This report covers 11 crystals of space group Imm2 that contain oxygen. For each of them I calculated the density and volume per atom with PET-OMAD-S in UPET 0.3.1, and the table gives the values.

```json
[
  {"crystal": "TiNbO4", "density (g/cm³)": 3.16, "volume per atom (Å³)": 17.91},
  {"crystal": "YTaO4", "density (g/cm³)": 4.26, "volume per atom (Å³)": 21.71},
  {"crystal": "MgZn2O3", "density (g/cm³)": 4.75, "volume per atom (Å³)": 11.84},
  {"crystal": "Mg2CdWO6", "density (g/cm³)": 4.95, "volume per atom (Å³)": 14.78},
  {"crystal": "KYNiO3", "density (g/cm³)": 5.12, "volume per atom (Å³)": 12.68},
  {"crystal": "ZnSiO3", "density (g/cm³)": 5.37, "volume per atom (Å³)": 8.75},
  {"crystal": "KYPdO3", "density (g/cm³)": 5.71, "volume per atom (Å³)": 13.68},
  {"crystal": "LaYAl2O6", "density (g/cm³)": 5.92, "volume per atom (Å³)": 10.60},
  {"crystal": "Zn2CdO3", "density (g/cm³)": 6.17, "volume per atom (Å³)": 13.07},
  {"crystal": "CaHfAl2O6", "density (g/cm³)": 6.18, "volume per atom (Å³)": 9.90},
  {"crystal": "HfSi2SnO8", "density (g/cm³)": 6.61, "volume per atom (Å³)": 10.07}
]
```

I see a general tendency for a higher density to go with a smaller volume per atom. I note an exception in KYPdO3 compared with MgZn2O3: its density is higher (5.71 g/cm³ versus 4.75 g/cm³), while its volume per atom is larger (13.68 Å³ versus 11.84 Å³). I find KYPdO3 to be the denser crystal despite its larger volume per atom. Its atoms are heavier on average (47 u for KYPdO3, 34 u for MgZn2O3), and because density is the mean atomic mass divided by the volume per atom, the heavier atoms more than make up for the extra room.

Calculations of this kind do not show whether all of these crystals can be made, and some of them exist only on paper.